# Longitudinal speed of sound, density and Young's modulus of crystals that contain nickel

We calculated the longitudinal speed of sound, density and Young's modulus of 12 crystals that contain nickel with EAM. The runs were done in LAMMPS 22 Jul 2025. The table shows the results.

| crystal | structure | longitudinal speed of sound (km/s) | density (g/cm³) | Young's modulus (GPa) |
|---|---|---|---|---|
| AlNiCu2 | P3m1 | 4.0 | 7.007 | 74 |
| NiAu3 | Cu3Au type | 3.5 | 17.296 | 108 |
| Fe4Ni2PdPt | Pmm2 | 4.4 | 11.029 | 129 |
| NiPd | P4/mmm | 4.6 | 10.437 | 134 |
| Fe2CoNi3Pd2 | C2/m | 4.8 | 9.421 | 141 |
| NiPd3 | Cu3Au type | 4.8 | 11.205 | 145 |
| Fe3Co4Ni4Pt | Pmm2 | 4.9 | 10.171 | 154 |
| Co2NiPd | R-3m | 5.0 | 9.616 | 154 |
| FeCoNi4Pt6 | I4/mmm | 4.2 | 16.580 | 158 |
| Fe3Co2Ni | P-3m1 | 5.4 | 8.337 | 159 |
| CoNi2Cu3 | Pmmm | 5.0 | 8.902 | 171 |
| CoNi6Pt | Fm-3m | 5.2 | 11.306 | 202 |

The longitudinal speed of sound ranges from 3.5 km/s for NiAu3 to 5.4 km/s for Fe3Co2Ni. The Young's modulus and the longitudinal speed of sound tend to rise together. A higher Young's modulus mostly goes with a higher longitudinal speed of sound. Compare FeCoNi4Pt6 and Fe2CoNi3Pd2. FeCoNi4Pt6 has a higher Young's modulus, 158 GPa against 141 GPa. Yet its longitudinal speed of sound is lower, 4.2 km/s against 4.8 km/s. Mean longitudinal speed of sound of the 7 crystals that contain cobalt: 4.9 km/s. Mean longitudinal speed of sound of the others: 4.3 km/s.